Calculations with BLYP in SIESTA 5.4.2 were made for 6 crystals that contain nickel, and the Fermi velocity, density of states near the Fermi level and formation energy obtained from them are listed below.

<table>
<tr><th>crystal</th><th>structure</th><th>mean Fermi velocity (×10⁵ m/s)</th><th>DOS within 0.2 eV of the Fermi level (states/eV per atom)</th><th>formation energy (eV/atom)</th></tr>
<tr><td>TiAlNiCu</td><td>F-43m</td><td>3.10</td><td>0.548</td><td>-0.494</td></tr>
<tr><td>NiSi</td><td>CsCl type</td><td>6.54</td><td>0.391</td><td>-0.002</td></tr>
<tr><td>NiSi</td><td>P6_3/mmc</td><td>6.36</td><td>0.571</td><td>0.020</td></tr>
<tr><td>CoNi</td><td>NiAs type</td><td>3.06</td><td>1.116</td><td>0.002</td></tr>
<tr><td>NiSi</td><td>NiAs type</td><td>6.79</td><td>0.473</td><td>-0.255</td></tr>
<tr><td>NiSi</td><td>zinc blende</td><td>8.01</td><td>0.508</td><td>0.181</td></tr>
</table>

The density of states near the Fermi level ranged from 0.391 states/eV per atom for NiSi (CsCl type) to 1.116 states/eV per atom for CoNi. Crystals with a higher density of states near the Fermi level tended to have a lower Fermi velocity. One exception was NiSi (zinc blende): its density of states near the Fermi level was higher than that of NiSi (CsCl type) (0.508 states/eV per atom against 0.391 states/eV per atom), yet its Fermi velocity, 8.01 ×10⁵ m/s, was higher than the 6.54 ×10⁵ m/s of NiSi (CsCl type).